**Calculated ionisation energy and minimum direct gap of films with (100) faces**

We calculated the ionisation energy and minimum direct gap of 8 films with (100) faces. The method was LDA, and the program was GPAW 26.7.0. The atomic positions and cells had been relaxed with r2SCAN before these runs.

\begin{tabular}{lrrrr}
\hline
crystal & crystal structure & film & ionisation energy (eV) & minimum direct gap (eV) \\
\hline
LiC(100) & Immm & 9.1 Å & 6.19 & 3.33 \\
TlS(100) & I4/mcm & 11.5 Å & 5.78 & 0.99 \\
ZnSn2O3(100) & C2/m & 13.3 Å & 4.89 & 1.79 \\
GaAlAs2(100) & Pmn2\_1 & 10.1 Å & 5.34 & 0.78 \\
SiO2(100) & P4\_12\_12 & 10.1 Å & 6.73 & 2.57 \\
AlGa2As3(100) & Imm2 & 4.0 Å & 5.60 & 1.80 \\
ZrSO(100) & P4/nmm & 7.2 Å & 6.19 & 1.84 \\
Zn3TeSeS(100) & Imm2 & 8.1 Å & 5.55 & 1.47 \\
\hline
\end{tabular}

LiC(100) has the largest minimum direct gap in the table, 3.33 eV. GaAlAs2(100) has the smallest, 0.78 eV. The minimum direct gap and the ionisation energy tend to rise together. A larger minimum direct gap usually comes with a higher ionisation energy. Among the departures from this tendency is ZnSn2O3(100). Its minimum direct gap of 1.79 eV exceeds the 0.99 eV of TlS(100), whereas its ionisation energy (4.89 eV) is lower than the 5.78 eV found for TlS(100).